We calculated the ionisation energy, electron affinity and minimum direct gap of 15 films that contain arsenic with HSE06@PBE, using GPAW. The results are listed below. The geometries used here come from earlier relaxations with PBEsol.

```
crystal            crystal structure    film  ionisation energy (eV)  electron affinity (eV)  minimum direct gap (eV)
Al5As2P3(100)                   Imm2   5.9 Å                    5.93                     5.0                     1.18
LiAsSe2(110)                    C2/m  16.2 Å                    5.25                     4.8                     0.49
Al3InAs4(010)                     Cm   8.2 Å                    5.65                     3.9                     2.16
Zn2AsI(11-20)                   P3m1   6.2 Å                    5.80                     3.3                     2.63
AlGa4As5(100)                   Imm2   8.1 Å                    5.41                     3.8                     1.64
GaAlAs2(11-20)                  P3m1  10.0 Å                    5.65                     3.7                     2.16
Al2GaAs3(100)                  I-4m2  10.0 Å                    5.59                     4.2                     1.92
AlGa3As2P2(010)                   Cm   9.8 Å                    5.62                     4.1                     1.98
Ba2CdAs2(100)                 Cmc2_1   6.8 Å                    3.82                     2.6                     1.34
Al6SbAs5(10-10)                 P31m  12.2 Å                    5.60                     3.6                     2.09
K2Be2AsP(11-20)                P-6m2   3.8 Å                    3.86                     1.6                     2.22
AlBAsN(11-20)                    R3m   6.5 Å                    5.38                     3.4                     2.06
Al2GaAs2P(11-20)                P3m1   5.9 Å                    5.76                     4.8                     1.11
Al6SbAs3P2(10-10)               P31m   6.0 Å                    5.75                     4.2                     1.77
AlGaIn2As4(010)                   Cm   4.2 Å                    5.61                     3.4                     2.40
```

The minimum direct gap is largest for Zn2AsI(11-20), at 2.63 eV, and smallest for LiAsSe2(110), at 0.49 eV. Compared pair by pair, the crystal whose electron affinity is larger usually has the smaller minimum direct gap. The tendency does not hold for Al3InAs4(010) and Ba2CdAs2(100). Although Al3InAs4(010) has a larger electron affinity (3.9 eV against 2.6 eV), its minimum direct gap of 2.16 eV is larger than the 1.34 eV of Ba2CdAs2(100).